For 11 crystals of four elements, the mean nearest-neighbour distance and density were calculated with PBEsol. The calculations were performed with VASP, and the results are collected in the table. The mean atomic mass is not a calculated quantity. It follows directly from the chemical formula.

\begin{tabular}{lrrr}
\hline
crystal & mean nearest-neighbour distance (Å) & mean atomic mass (u) & density (g/cm³) \\
\hline
Hf4Ta3NbRe4 (P2/m) & 2.7997 & 175 & 16.1 \\
GeSb2Te2S2 (I-4m2) & 2.7671 & 91 & 5.9 \\
AlIn7Sb5As3 (P3m1) & 2.6951 & 104 & 5.5 \\
Ga2In4Sb3P3 (C2) & 2.5088 & 88 & 5.3 \\
Mg2CdSe2S (Cmc2\_1) & 2.4989 & 59 & 3.8 \\
Ti6GaSiB (P-6) & 2.4793 & 44 & 5.0 \\
Ti5Ni2PdSi8 (Pm) & 2.4221 & 43 & 5.2 \\
Ta2VSiC2 (I4mm) & 2.1928 & 77 & 9.9 \\
CaGeCS (Pmm2) & 2.1782 & 39 & 3.4 \\
Mg2SnSe2O2 (Cm) & 2.1164 & 51 & 4.0 \\
Si2GeSnC2 (I-4m2) & 2.0721 & 45 & 4.9 \\
\hline
\end{tabular}

The mean nearest-neighbour distance is largest for Hf4Ta3NbRe4 (2.7997 Å) and smallest for Si2GeSnC2 (2.0721 Å). In general, a higher mean atomic mass is accompanied by a larger mean nearest-neighbour distance. Counter to this tendency, the mean nearest-neighbour distance of Mg2SnSe2O2 (2.1164 Å) is smaller than that of Ti5Ni2PdSi8 (2.4221 Å), even though the mean atomic mass of Mg2SnSe2O2 is higher (51 u vs 43 u).